We calculated mean nearest-neighbour distance and maximum atomic spin moment for 10 crystals of space group C2/m that contain oxygen. The method was r2SCAN, and the program was VASP 6.6.1.

```json
[
  {"crystal": "Na2IrO3", "mean nearest-neighbour distance (Å)": 2.121, "max. spin moment of an atom (μB)": 0.6},
  {"crystal": "HfTi2TaO8", "mean nearest-neighbour distance (Å)": 1.994, "max. spin moment of an atom (μB)": 0.4},
  {"crystal": "CuH4Cl2O2", "mean nearest-neighbour distance (Å)": 1.349, "max. spin moment of an atom (μB)": 0.7},
  {"crystal": "CoH4Cl2O2", "mean nearest-neighbour distance (Å)": 1.359, "max. spin moment of an atom (μB)": 2.7},
  {"crystal": "Cu2As2O7", "mean nearest-neighbour distance (Å)": 1.729, "max. spin moment of an atom (μB)": 0.7},
  {"crystal": "CrPdO2", "mean nearest-neighbour distance (Å)": 1.983, "max. spin moment of an atom (μB)": 2.8},
  {"crystal": "NaCrO2", "mean nearest-neighbour distance (Å)": 2.095, "max. spin moment of an atom (μB)": 2.8},
  {"crystal": "MgMnO2", "mean nearest-neighbour distance (Å)": 2.127, "max. spin moment of an atom (μB)": 4.5},
  {"crystal": "NaNiO2", "mean nearest-neighbour distance (Å)": 2.001, "max. spin moment of an atom (μB)": 0.8},
  {"crystal": "Mg2Mn3O8", "mean nearest-neighbour distance (Å)": 1.901, "max. spin moment of an atom (μB)": 2.9}
]
```

Knowing the mean nearest-neighbour distance of a crystal here says little about its maximum atomic spin moment.